The table lists the Fermi velocity and formation energy of 8 crystals that contain yttrium. We calculate all values with LDA in GPAW 26.7.0.

```
crystal,structure,mean Fermi velocity (×10⁵ m/s),formation energy (eV/atom)
YCdPb,half-Heusler,5.3,-0.2408
YAu2Sn,Heusler,10.6,-0.7724
YNbC2,R-3m,5.2,-0.5284
YPt2Sn,Heusler,7.3,-0.9020
YZrHf2,Pmm2,2.9,0.0763
YGa2,P6/mmm,6.1,-0.7262
YAu3,Cu3Au type,6.9,-0.5859
YSe,rock salt,8.7,-1.9240
```

The highest formation energy we find is that of YZrHf2, 0.0763 eV/atom, and the lowest formation energy is that of YSe, -1.9240 eV/atom. Most crystals follow one pattern here: the higher the Fermi velocity, the lower the formation energy. Compared with YNbC2, YCdPb goes against the trend. It has a higher Fermi velocity, 5.3 ×10⁵ m/s instead of 5.2 ×10⁵ m/s, and still its formation energy of -0.2408 eV/atom is higher than the -0.5284 eV/atom of YNbC2.